The work function and density of states near the Fermi level shown below were not measured but calculated, with optB88-vdW in CP2K 2026.2, for 8 films with (100) faces. Before these calculations, the crystal structures had already been relaxed with a different method, PBEsol.

\begin{tabular}{lrrrr}
\hline
crystal & crystal structure & film & work function (eV) & DOS within 0.2 eV of the Fermi level (states/eV per atom) \\
\hline
WMoSi4(100) & C2/m & 3.9 Å & 4.6 & 1.12 \\
La3Sc(100) & Imm2 & 9.0 Å & 3.0 & 1.66 \\
CuSe2(100) & Pnnm & 7.4 Å & 5.2 & 0.60 \\
TiMoN(100) & Imma & 8.3 Å & 3.7 & 0.66 \\
Ti5NbN6(100) & C2/m & 9.0 Å & 3.5 & 0.45 \\
Ti2CN(100) & Pmmn & 7.5 Å & 3.9 & 0.35 \\
RhGe(100) & Pnma & 11.3 Å & 4.7 & 0.59 \\
TaNbAsP(100) & Imm2 & 5.0 Å & 4.9 & 0.72 \\
\hline
\end{tabular}

For these crystals, the density of states near the Fermi level varies without any clear link to the work function. If we sort the table by density of states near the Fermi level, La3Sc(100) comes out on top with 1.66 states/eV per atom, and Ti2CN(100) sits at the bottom with 0.35 states/eV per atom. Averaged over the 3 crystals that contain titanium, the density of states near the Fermi level is 0.49 states/eV per atom. For all the other crystals, the average is 0.94 states/eV per atom.